# Calculation results for crystals of two elements, density, volume per atom, Debye temperature and band gap

The table lists the density, volume per atom, Debye temperature and band gap of 7 crystals of two elements. All values were calculated with rSCAN in VASP.

| crystal | density (g/cm³) | volume per atom (Å³) | elastic Debye temperature (K) | band gap (eV) |
|---|---|---|---|---|
| TiPt3 (Cu3Au type) | 17.407 | 15.10 | 347 | 0.0 |
| HfN (rock salt) | 13.965 | 11.44 | 516 | 0.0 |
| GaSb (zinc blende) | 5.508 | 28.86 | 277 | 0.4 |
| VN (rock salt) | 6.273 | 8.60 | 858 | 0.0 |
| MgO (rock salt) | 3.647 | 9.17 | 971 | 5.8 |
| TiPd3 (Cu3Au type) | 10.324 | 14.76 | 411 | 0.0 |
| PbS (rock salt) | 7.514 | 26.44 | 233 | 0.7 |

The Debye temperature tends to fall as the volume per atom rises. It is mostly lower where the volume per atom is larger. GaSb is an exception. Its volume per atom is larger than that of PbS, 28.86 Å³ against 26.44 Å³. Yet its Debye temperature is higher, 277 K against 233 K.